### Table of minimum direct gap and formation energy for crystals of three elements

In this exercise we look at 12 crystals of three elements. Their minimum direct gap and formation energy were calculated with r2SCAN, using GPAW 26.7.0, and are listed in the table.

```json
[
  {"crystal": "TlAu3S2", "structure": "C2/m", "minimum direct gap (eV)": 0.92, "formation energy (eV/atom)": -0.0992},
  {"crystal": "LiAgSe", "structure": "half-Heusler", "minimum direct gap (eV)": 0.31, "formation energy (eV/atom)": -0.6311},
  {"crystal": "MgCd7Se8", "structure": "P3m1", "minimum direct gap (eV)": 1.21, "formation energy (eV/atom)": -0.8444},
  {"crystal": "Zn3Se2S", "structure": "Cmc2_1", "minimum direct gap (eV)": 2.20, "formation energy (eV/atom)": -0.8979},
  {"crystal": "Zr3HfSe8", "structure": "Amm2", "minimum direct gap (eV)": 0.80, "formation energy (eV/atom)": -1.2748},
  {"crystal": "K3SbCl6", "structure": "Fm-3m", "minimum direct gap (eV)": 3.67, "formation energy (eV/atom)": -1.6886},
  {"crystal": "Ba2NF", "structure": "R-3m", "minimum direct gap (eV)": 1.19, "formation energy (eV/atom)": -1.9208},
  {"crystal": "CsBaI3", "structure": "Pnma", "minimum direct gap (eV)": 4.17, "formation energy (eV/atom)": -2.1215},
  {"crystal": "W2MoO9", "structure": "Cmmm", "minimum direct gap (eV)": 1.31, "formation energy (eV/atom)": -2.1683},
  {"crystal": "MnSiO3", "structure": "R-3", "minimum direct gap (eV)": 3.54, "formation energy (eV/atom)": -2.4278},
  {"crystal": "CdTiO3", "structure": "I4/mcm", "minimum direct gap (eV)": 2.38, "formation energy (eV/atom)": -2.4501},
  {"crystal": "LaNbO4", "structure": "C2/c", "minimum direct gap (eV)": 4.37, "formation energy (eV/atom)": -3.4528}
]
```

- For the minimum direct gap, the extremes are LaNbO4 at 4.37 eV and LiAgSe at 0.31 eV.
- In most cases, a crystal with a higher formation energy has a smaller minimum direct gap.
- Compare Zn3Se2S with Ba2NF. The formation energy of Zn3Se2S is higher (-0.8979 eV/atom against -1.9208 eV/atom), while its minimum direct gap is larger (2.20 eV against 1.19 eV).
- Likewise, K3SbCl6 does not fit the pattern when set beside W2MoO9. Its formation energy is higher (-1.6886 eV/atom against -2.1683 eV/atom), yet the minimum direct gap of K3SbCl6 is larger than that of W2MoO9, 3.67 eV against 1.31 eV.
- Averaged over the 4 crystals that contain selenium, the minimum direct gap is 1.13 eV, compared with 2.69 eV for the rest.